Calculated values of band gaps for crystals that contain oxygen

The band gaps of 15 crystals that contain oxygen were computed at the revPBE level with ABINIT 10.8.3. The table below gives the results. The crystal structures had been relaxed with PBE before these calculations. Mean atomic masses were taken from the chemical formulas, not from the calculations.

| crystal | mean atomic mass (u) | band gap (eV) |
|---|---|---|
| ReWMoO9 (P2/m) | 51 | 0.000 |
| NbW3O8 (P2/m) | 64 | 0.000 |
| BaSnO3 (cubic perovskite) | 61 | 0.508 |
| Sr2TiPbO6 (P4mm) | 53 | 1.497 |
| SnSiO4 (I4_1/a) | 35 | 1.780 |
| SrCaTi2O6 (Fm-3m) | 32 | 1.914 |
| ZrTi3O8 (C2/m) | 30 | 1.985 |
| BaSrHfTiO6 (F-43m) | 55 | 2.521 |
| CaSb2O6 (P-31m) | 42 | 2.795 |
| BaSb2O6 (P-31m) | 53 | 2.969 |
| TiO2 (P3_121) | 27 | 3.406 |
| Ti2GeO6 (C222) | 29 | 3.732 |
| TiSiO4 (P-6m2) | 23 | 3.871 |
| ZrSi3O8 (R3m) | 25 | 4.672 |
| SiO2 (P3_121) | 20 | 5.928 |

Where the band gap was larger, the mean atomic mass was usually lower. An exception appeared between BaSb2O6 and SrCaTi2O6. The band gap was 2.969 eV for BaSb2O6 and 1.914 eV for SrCaTi2O6, but the mean atomic mass was 53 u and 32 u, so the mean atomic mass of BaSb2O6 was higher. The 4 crystals that contain silicon had a mean band gap of 4.063 eV. The others had a mean of 1.939 eV.